### Computed formation energy and mean nearest-neighbour distance of crystals that contain selenium

Here 16 crystals that contain selenium appear with their formation energy and mean nearest-neighbour distance, each computed with PBE+D3(BJ) using GPAW.

```
crystal             formation energy (eV/atom)  mean nearest-neighbour distance (Å)
WSeC (Pmn2_1)                             0.46                               2.0248
Ga4Au4Se5S3 (P3m1)                       -0.09                               2.4550
Sb8Te10SeS (P-1)                         -0.15                               2.9806
In2Se3 (P3m1)                            -0.21                               2.5841
GeSn3Se8 (P2/m)                          -0.31                               2.6683
Pt2Se3S (P-1)                            -0.39                               2.4639
WSe2 (Pmn2_1)                            -0.46                               2.5457
ZnSe (P4/nmm)                            -0.49                               2.5152
TiSn3Se5S3 (Pm)                          -0.59                               2.5864
Cd2SeS (R3m)                             -0.62                               2.5589
NbReSe2S2 (P3m1)                         -0.66                               2.4652
YVSe4 (P-6m2)                            -0.80                               2.6752
NbV3Se4S4 (P-6m2)                        -0.89                               2.4329
Nb2W2TeSeS6 (Pm)                         -0.92                               2.4532
NbSeSBr2 (P-1)                           -0.97                               2.4566
Zr4Se3S5 (P3m1)                          -1.56                               2.5959
```

Of all entries, Sb8Te10SeS reaches the largest mean nearest-neighbour distance (2.9806 Å), while WSeC stays at the smallest (2.0248 Å). The table reveals no clear link between the mean nearest-neighbour distance and the formation energy. The mean nearest-neighbour distance barely separates Cd2SeS (2.5589 Å) from Zr4Se3S5 (2.5959 Å), while the formation energy does: -0.62 eV/atom against -1.56 eV/atom. These results say nothing about whether every crystal here can actually be made. Some are known only from calculations.